## Results for films with (001) faces: work function and density of states near the Fermi level

Collected below are the work function and density of states near the Fermi level of 9 films with (001) faces, obtained from PBE calculations carried out with SIESTA 5.4.2. The structures used here are those obtained from a preceding relaxation with PBEsol.

| crystal | crystal structure | film | work function (eV) | DOS within 0.2 eV of the Fermi level (states/eV per atom) |
|---|---|---|---|---|
| IrSi(001) | Pnma | 6.3 Å | 4.809 | 0.47 |
| NiS2(001) | Pa-3 | 8.3 Å | 4.682 | 0.64 |
| VNi2(001) | Immm | 3.8 Å | 4.611 | 2.02 |
| Ni2SiGe(001) | P2_1 | 4.6 Å | 4.450 | 0.42 |
| CoCu3(001) | C2/c | 7.0 Å | 4.320 | 0.84 |
| MnSe(001) | rock salt | 10.5 Å | 4.038 | 0.49 |
| Mg3Ru2(001) | P4_132 | 3.4 Å | 3.353 | 1.05 |
| Hf3C2N(001) | Immm | 4.9 Å | 3.320 | 0.61 |
| LaTiO3(001) | Pnma | 5.5 Å | 2.209 | 0.54 |

No crystal in the table exceeds IrSi(001) in work function (4.809 eV), and none falls below LaTiO3(001) (2.209 eV). The density of states near the Fermi level gives little indication of the work function here. Splitting the table, one finds a mean work function of 4.581 eV among the 3 crystals that contain nickel and of 3.675 eV among the others.